Films that contain nitrogen: calculated minimum direct gap and electron affinity

Using GPAW 26.7.0 at the HSE06@PBE level, we have calculated the minimum direct gap and electron affinity of 8 films that contain nitrogen. The results are collected in the table below. All structures had been optimised with LDA before the present calculations.

```
crystal	crystal structure	film	minimum direct gap (eV)	electron affinity (eV)
GaInN2(11-20)	–	8 Å, In at the surface	1.8	4.287
ZnGeN2(100)	Pna2_1	10.8 Å	2.4	4.009
AlGaInN3(001)	P2_1	14.6 Å	2.9	3.972
B3PN2(100)	Imm2	5.5 Å	3.0	3.771
Ga3AlN4(010)	Cm	7.9 Å	3.3	3.209
GaAlN2(11-20)	P3m1	6.2 Å	3.6	3.065
BN(11-20)	wurtzite	3.8 Å	4.2	3.463
SiGeN2O(100)	P2_1	4.8 Å	4.5	3.465
```

The electron affinity is largest for GaInN2(11-20), at 4.287 eV, and smallest for GaAlN2(11-20), at 3.065 eV. The minimum direct gap and the electron affinity broadly move in opposite directions: where the former is larger, the latter is usually smaller. Comparing SiGeN2O(100) with Ga3AlN4(010) illustrates a departure from the trend. With a minimum direct gap of 4.5 eV against 3.3 eV, SiGeN2O(100) might be expected to follow the pattern, yet its electron affinity of 3.465 eV is larger than the 3.209 eV found for Ga3AlN4(010).